Calculations with LAK in VASP supply the band gaps of 11 crystals of space group R-3m, and the table collects the results. Before these calculations, the crystal structures had been relaxed with a different method, namely r2SCAN. The column for mean atomic mass stands apart from the rest, because it is determined by the formula rather than obtained from the calculations.

| crystal | band gap (eV) | mean atomic mass (u) |
|---|---|---|
| NaHgBr2 | 0.0 | 95.85 |
| Sc3Zn2AlO8 | 4.1 | 30.04 |
| Cu3AgSe2 | 0.0 | 76.08 |
| TiNbCo4 | 0.0 | 62.75 |
| CaCN2 | 3.8 | 20.03 |
| MgCdSe2 | 1.4 | 73.66 |
| ScGaGeO | 0.0 | 50.83 |
| MgCdO2 | 2.2 | 42.18 |
| NaBiO2 | 1.5 | 65.99 |
| MgCdS2 | 2.3 | 50.21 |
| NaRhO2 | 1.9 | 39.47 |

Going down a group for one element, as in MgCdO2 2.2 eV, MgCdS2 2.3 eV, MgCdSe2 1.4 eV, does not produce a steady trend in the band gap. A general trend links the two properties, in that a larger band gap usually comes with a lower mean atomic mass. A counterexample is provided by MgCdSe2, whose band gap of 1.4 eV is larger than the 0.0 eV of ScGaGeO, while its mean atomic mass (73.66 u) is nevertheless higher than the 50.83 u of ScGaGeO. A further exception is MgCdS2: its band gap of 2.3 eV is larger than the 1.9 eV of NaRhO2, yet its mean atomic mass, 50.21 u, is higher than that of NaRhO2, 39.47 u.